**Calculated volume per atom and density of crystals of three elements**

We calculate the volume per atom and density of 17 crystals of three elements with PBE, using VASP 6.6.1, and collect the values in the table below. The formula fixes the mean atomic mass, so this column does not depend on the calculations.

| crystal | volume per atom (Å³) | mean atomic mass (u) | density (g/cm³) |
|---|---|---|---|
| ScAsS (P-6m2) | 18.8 | 50.65 | 4.46 |
| Al2GaP3 (P31m) | 20.8 | 36.10 | 2.88 |
| Mg2Si3N (P-6m2) | 16.2 | 24.48 | 2.50 |
| ScTa3Os (Pm-3m) | 23.3 | 155.61 | 11.10 |
| Ta2NbO2 (P-6m2) | 19.0 | 97.36 | 8.51 |
| W3MoB (Pm-3m) | 14.8 | 131.66 | 14.73 |
| Tl2Sn2H5 (P4/mmm) | 16.1 | 72.36 | 7.46 |
| Sc2BP3 (P-6m2) | 23.3 | 32.27 | 2.30 |
| MgSi3N2 (Fmmm) | 17.7 | 22.76 | 2.14 |
| K2TaO3 (P6/mmm) | 19.3 | 51.19 | 4.40 |
| SiSbSe (Fmm2) | 35.3 | 76.27 | 3.59 |
| TiBrF3 (I4/mcm) | 18.8 | 36.95 | 3.26 |
| GeSb3O2 (P4mm) | 20.6 | 78.32 | 6.31 |
| La3YO6 (Pm) | 15.9 | 60.16 | 6.28 |
| Zr2GeCl4 (P6mm) | 28.8 | 56.70 | 3.26 |
| Os2ReAs3 (P4mm) | 22.8 | 131.91 | 9.62 |
| IrRuSi3 (P4/mmm) | 15.7 | 75.51 | 7.99 |

The volume per atom ranges from 14.8 Å³ for W3MoB to 35.3 Å³ for SiSbSe. The table shows no clear relation between the density and the volume per atom. Density depends only on the mean atomic mass and the volume per atom. In units of u and Å³, the density in g/cm³ is 1.6605 times mass over volume.

Measured volumes are usually slightly smaller than those from PBE, so its densities run slightly low.